### Calculated density of states near the Fermi level and work function for single layers

Below you find the density of states near the Fermi level and work function of 6 single layers. None of these values were measured. They were calculated with RPBE in PySCF. All structures had been relaxed in advance. That relaxation used PBEsol, a different method.

| crystal | DOS within 0.2 eV of the Fermi level (states/eV per atom) | work function (eV) |
|---|---|---|
| TaMoO4 | 0.30 | 7.466 |
| TaCrS4 | 0.37 | 5.478 |
| NbWTe4 | 0.63 | 4.867 |
| TaCrTe4 | 0.28 | 4.499 |
| TaCrSe4 | 0.31 | 4.910 |
| TaNbTe4 | 0.89 | 4.916 |

Let us start with the density of states near the Fermi level. TaNbTe4 has the highest density of states near the Fermi level in the table, at 0.89 states/eV per atom. TaCrTe4 has the lowest, at 0.28 states/eV per atom. Next, compare the density of states near the Fermi level with the work function. In this table, the two show no clear relation. Now split the table into two groups. 3 crystals contain chromium. Their mean density of states near the Fermi level is 0.32 states/eV per atom. The remaining crystals have a mean density of states near the Fermi level of 0.61 states/eV per atom.